The density, mean nearest-neighbour distance and band gap shown in the table for 18 crystals of space group Imm2 are not measured but computed, using r2SCAN as implemented in VASP 6.6.1. The column for mean atomic mass stands apart from the rest, because it is determined by the formula rather than obtained from the calculations.

| crystal | density (g/cm³) | mean atomic mass (u) | mean nearest-neighbour distance (Å) | band gap (eV) |
|---|---|---|---|---|
| La3Sc | 5.56 | 115.4 | 3.49 | 0.0 |
| In3BiTe4Se2 | 6.87 | 122.2 | 3.02 | 0.0 |
| CsRbSnI5F | 4.19 | 110.1 | 2.93 | 1.0 |
| MgCd2Te3 | 5.04 | 105.3 | 2.81 | 1.7 |
| TiNbMo2 | 8.46 | 83.2 | 2.71 | 0.0 |
| TaNbAs2 | 10.06 | 105.9 | 2.62 | 0.0 |
| Sn2SeS3 | 4.65 | 68.8 | 2.60 | 1.0 |
| TaNbP2 | 8.80 | 84.0 | 2.53 | 0.0 |
| Al2GaAs2P | 3.83 | 50.8 | 2.40 | 1.8 |
| Hf2SiC | 11.35 | 99.3 | 2.24 | 0.0 |
| TaNbN2 | 11.56 | 75.5 | 2.22 | 0.0 |
| Zr2HfTiNbN5 | 8.46 | 57.2 | 2.20 | 0.0 |
| TiTaNbN3 | 9.73 | 60.6 | 2.14 | 0.0 |
| TiW3N2 | 14.47 | 104.6 | 2.12 | 0.0 |
| TiRuMo2C2 | 8.32 | 60.8 | 2.05 | 0.0 |
| Ti2VMoN2 | 6.28 | 45.1 | 2.01 | 0.0 |
| Be8S7O | 2.32 | 19.5 | 1.96 | 3.2 |
| TiSiO4 | 1.85 | 23.3 | 1.66 | 4.4 |

The table suggests that the band gap runs against the density, so that a higher density generally goes along with a smaller band gap. A counterexample is provided by MgCd2Te3, whose density of 5.04 g/cm³ is higher than the 4.19 g/cm³ of CsRbSnI5F, while its band gap (1.7 eV) is nevertheless larger than the 1.0 eV of CsRbSnI5F. The two ends of the table in density are TiW3N2, with 14.47 g/cm³, and TiSiO4, with 1.85 g/cm³, the former having the highest density and the latter the lowest density.